### A table of crystals of four elements with their net spin moments per atom

Calculations with PBE in PySCF supply the net spin moments per atom of 13 crystals of four elements, and these values make up the table below. The structures on which these results rest had been relaxed with PBEsol beforehand. The mean atomic mass is given for reference. It is determined by the formula rather than by the calculations.

| crystal | structure | net moment per atom (μB) | mean atomic mass (u) |
|---|---|---|---|
| MnH4Cl2O2 | C2/m | 0.56 | 17.99 |
| RbKCrF6 | F-43m | 0.22 | 32.28 |
| EuCdCuPd | F-43m | 1.76 | 108.58 |
| Eu4Te2SeS | P4/mmm | 3.50 | 121.76 |
| FeH4Cl2O2 | C2/m | 0.44 | 18.09 |
| Sr2MnWO6 | Fm-3m | 0.35 | 51.00 |
| EuIn2SiGe | I4mm | 1.41 | 96.46 |
| Eu2CuAgSb2 | P-6m2 | 2.34 | 119.81 |
| Ti4WCN4 | P3m1 | 0.10 | 44.33 |
| CuH4Cl2O2 | C2/m | 0.11 | 18.94 |
| KEuPt2As2 | P-3m1 | 1.15 | 121.84 |
| EuSnCl2O2 | P4mm | 1.08 | 62.26 |
| Eu2CuAgP2 | P-6m2 | 2.34 | 89.55 |

A general tendency may be observed here: the larger the net spin moment per atom, the higher, as a rule, the mean atomic mass. Consider, as a counterexample, MnH4Cl2O2 and Ti4WCN4. The net spin moment per atom is 0.56 μB for MnH4Cl2O2 and 0.10 μB for Ti4WCN4, whereas the mean atomic mass is 17.99 u and 44.33 u, so the mean atomic mass of MnH4Cl2O2 is lower despite its larger net spin moment per atom. Averaged over the 7 crystals that contain europium, the net spin moment per atom is 1.94 μB. For the remaining crystals the mean is 0.30 μB. The net spin moment per atom is largest for Eu4Te2SeS, which reaches 3.50 μB, and smallest for Ti4WCN4, which has 0.10 μB.